## Crystals of the Cu3Au type: Fermi velocities

The following table covers 9 crystals of the Cu3Au type. Their Fermi velocities are not measured values but results of PBE calculations that I carried out with FLEUR. I took the structures from an earlier relaxation with PBEsol. I obtained the mean atomic mass from the formula, not from the calculations.

```
crystal  mean atomic mass (u)  mean Fermi velocity (×10⁵ m/s)
Li3As                      24                           4.754
Li3Hg                      55                           8.260
TiNi3                      56                           2.573
Ni3Ge                      62                           1.627
Ti3Ag                      63                           1.525
Co3W                       90                           2.337
ScPd3                      91                           3.689
NiAg3                      96                           4.971
Ag3Au                     130                          10.847
```

Across this set, the Fermi velocity gives no reliable indication of the mean atomic mass. Among these crystals, the Fermi velocity reaches its maximum of 10.847 ×10⁵ m/s for Ag3Au and its minimum of 1.525 ×10⁵ m/s for Ti3Ag.